# Calculated mean nearest-neighbour distance, Young's modulus, Debye temperature and elastic constant C12 of crystals of space group Pm-3m

Values of mean nearest-neighbour distance, Young's modulus, Debye temperature and elastic constant C12 were computed with MACE-MPA-0 in MACE for 9 crystals of space group Pm-3m. They are listed below.

| crystal | mean nearest-neighbour distance (Å) | Young's modulus (GPa) | elastic Debye temperature (K) | C12 (GPa) |
|---|---|---|---|---|
| Cr4CN3 | 2.0169 | 263 | 644.54 | 98.2 |
| ZnCo3N | 2.0202 | 235 | 503.22 | 153.3 |
| ScCo3C | 2.0526 | 199 | 491.09 | 106.7 |
| Sc3GaN | 2.3718 | 213 | 583.62 | 65.1 |
| Sc3AlN | 2.3866 | 191 | 616.67 | 62.2 |
| Sc3InN | 2.4232 | 189 | 505.57 | 61.7 |
| Y3MgO | 2.6234 | 105 | 356.82 | 53.0 |
| Zn4Se3S | 2.6510 | 93 | 310.27 | 51.7 |
| Mg4Se3S | 2.7182 | 106 | 411.58 | 35.5 |

With 2.7182 Å, Mg4Se3S has the largest mean nearest-neighbour distance in the table, while Cr4CN3 has the smallest, 2.0169 Å. There is a tendency for the elastic constant C12 to be lower in crystals whose mean nearest-neighbour distance is larger. The trend is broken by ZnCo3N and Cr4CN3. With 2.0202 Å, ZnCo3N has a larger mean nearest-neighbour distance than Cr4CN3 with 2.0169 Å, but the elastic constant C12 of ZnCo3N (153.3 GPa) is higher than that of Cr4CN3 (98.2 GPa).